**Crystals that contain thallium: calculated volume per atom and density of states near the Fermi level**

We calculated volume per atom and density of states near the Fermi level for 12 crystals that contain thallium. The method was PBE, and the program was VASP. Unlike the other columns, the mean atomic mass follows from the formula and was not calculated.

```
crystal     structure  mean atomic mass (u)  volume per atom (Å³)  DOS within 0.2 eV of the Fermi level (states/eV per atom)
Sc3Tl      Cu3Au type                  84.8                23.350                                                        2.0
TlNi2S2        I4/mmm                  77.2                18.715                                                        1.0
TlSe        CsCl type                 141.7                26.480                                                        0.9
TlCu2Se2       I4/mmm                  97.9                21.883                                                        0.5
TlFeO3           R-3c                  61.6                11.351                                                        0.5
GaTl6Sb         P-6m2                 177.2                30.488                                                        0.5
TlPt5Pb        P4/mmm                 198.1                18.927                                                        0.5
TlCuPb2O5      P4/mmm                  84.7                14.402                                                        0.4
Li2TlAg       Heusler                  81.5                18.069                                                        0.3
K2InTl          F-43m                  99.3                34.576                                                        0.3
GaTlBi2          P3m1                 173.0                38.074                                                        0.2
Ga2TlSb3        I-4m2                 118.2                32.833                                                        0.1
```

Crystals with a larger volume per atom mostly have a higher mean atomic mass as well. K2InTl and TlPt5Pb go against the tendency. The volume per atom is larger for K2InTl, at 34.576 Å³ against 18.927 Å³. Its mean atomic mass is still lower, at 99.3 u against 198.1 u. For the 3 crystals that contain gallium, the mean volume per atom is 33.798 Å³. For the rest it is 20.861 Å³. Consider TlNi2S2 and TlPt5Pb. Their volume per atom is almost equal, at 18.715 Å³ and 18.927 Å³. Their mean atomic mass is not, at 77.2 u and 198.1 u. For the volume per atom, TlFeO3 marks the low end of the table and GaTlBi2 the high end.